The table lists the gap between filled and empty levels and defect formation energy of 14 point defects in crystals that contain oxygen, calculated with PBEsol in VASP.

```
crystal     crystal structure                                      defect  gap between filled and empty levels (eV)  defect formation energy (eV)
YV2InO8                   I-4   V vacancy (site 2 of 2), cell of 23 atoms                                     0.000                        15.669
AlGa2InO6                  Cm  Ga vacancy (6-fold site), cell of 29 atoms                                     0.031                         9.029
Sc2O3                    R-3c                 O vacancy, cell of 39 atoms                                     1.001                         6.729
Zn4SiSnO8                 I-4                Zn vacancy, cell of 27 atoms                                     0.000                         6.218
SiO2                       C2   O vacancy (site 4 of 5), cell of 35 atoms                                     4.676                         5.810
TaNbO5                     Pm  O vacancy (next to 2 Ta), cell of 27 atoms                                     0.000                         5.280
Ti3VO8                     Cm   O vacancy (site 7 of 8), cell of 35 atoms                                     0.080                         4.959
Na3ClO                  Pm-3m                 O vacancy, cell of 34 atoms                                     1.163                         4.841
GeSnO4                 Pmn2_1  O vacancy (next to 3 Sn), cell of 23 atoms                                     0.753                         3.945
NbBO4                I4_1/amd            O interstitial, cell of 37 atoms                                     2.610                         3.042
GaCuO2                 Pna2_1   O vacancy (site 2 of 2), cell of 31 atoms                                     0.420                         2.771
ZrO2                   Pca2_1            H interstitial, cell of 25 atoms                                     0.000                         2.104
Mg2Zn2CdO5                R3m            H interstitial, cell of 31 atoms                                     0.000                         0.085
BaO2                   I4/mmm            H interstitial, cell of 25 atoms                                     0.000                        -0.042
```

In these results, gap between filled and empty levels and defect formation energy did not appear to be related in any clear way. Defect energies were given for neutral defects, with atoms exchanged with the pure elements.